# Band gaps of crystals that contain arsenic

Values of band gaps were computed with r2SCAN0 in the unnamed code for 9 crystals that contain arsenic. They are listed below. Before the calculations, the structures were relaxed using PBEsol. The column of mean atomic mass is derived from the formula of each crystal rather than calculated.

```
crystal             band gap (eV)  mean atomic mass (u)
Li6AsPO8 (Pm)                 7.7                    17
Li3AsO4 (Pmn2_1)              7.4                    20
AlAs (zinc blende)            3.0                    51
Al2Ga4As3P3 (Pm)              2.7                    54
Cu6Hg3As4S12 (R3)             2.2                    67
GaAs (zinc blende)            2.3                    72
Ga3In2As5 (R3m)               1.4                    81
In5As4P (I-4)                 1.4                    90
InAs (zinc blende)            1.3                    95
```

Of all crystals in the table, Li6AsPO8 has the largest band gap, at 7.7 eV. InAs has the smallest, at 1.3 eV. Crystals with a larger band gap mostly have a lower mean atomic mass. This does not hold for GaAs and Cu6Hg3As4S12: GaAs has the larger band gap of the two, 2.3 eV compared with 2.2 eV, while its mean atomic mass of 72 u is higher than the 67 u of Cu6Hg3As4S12. The band gap decreases steadily along AlAs 3.0 eV, GaAs 2.3 eV, InAs 1.3 eV, in which a single element is replaced by the heavier members of its group.